Density and volume per atom of crystals of three elements

Using UPET 0.3.1 with PET-OMat-S, we obtained the density and volume per atom of 11 crystals of three elements, listed below. The mean atomic mass is not a calculated result but follows directly from the formula.

\begin{tabular}{lrrr}
\hline
crystal & mean atomic mass (u) & density (g/cm³) & volume per atom (Å³) \\
\hline
InCuSe2 (R-3m) & 84.08 & 6.8 & 20.657 \\
Co2PtO4 (Imma) & 53.85 & 7.8 & 11.493 \\
HfV2Co2 (I4/mmm) & 79.65 & 9.0 & 14.623 \\
SrCu2S2 (I4/mmm) & 55.77 & 5.2 & 17.971 \\
ZnPbTe2 (P3m1) & 131.94 & 5.8 & 37.573 \\
Cd6SnSe7 (I4/mmm) & 96.14 & 6.6 & 24.276 \\
Al2CdSe4 (I-4) & 68.89 & 4.3 & 26.827 \\
LiLaIn6 (P4/mmm) & 104.35 & 6.8 & 25.653 \\
MgPtSb (half-Heusler) & 113.72 & 8.8 & 21.413 \\
CdSnSb2 (Pmn2\_1) & 118.66 & 5.4 & 36.537 \\
Ba2TeS (R-3m) & 108.58 & 4.7 & 38.735 \\
\hline
\end{tabular}

The density and the volume per atom broadly move in opposite directions: where the density is higher, the volume per atom is mostly smaller. An exception appears for LiLaIn6 and SrCu2S2, where LiLaIn6 has the higher density (6.8 g/cm³ against 5.2 g/cm³) but a larger volume per atom (25.653 Å³ against 17.971 Å³). Density is mean atomic mass over volume per atom, so the heavier atoms of LiLaIn6 (104.35 u against 55.77 u for SrCu2S2) make it the denser crystal despite its larger volume per atom. The 3 crystals that contain cadmium have a mean density of 5.4 g/cm³, compared with 6.9 g/cm³ for the rest.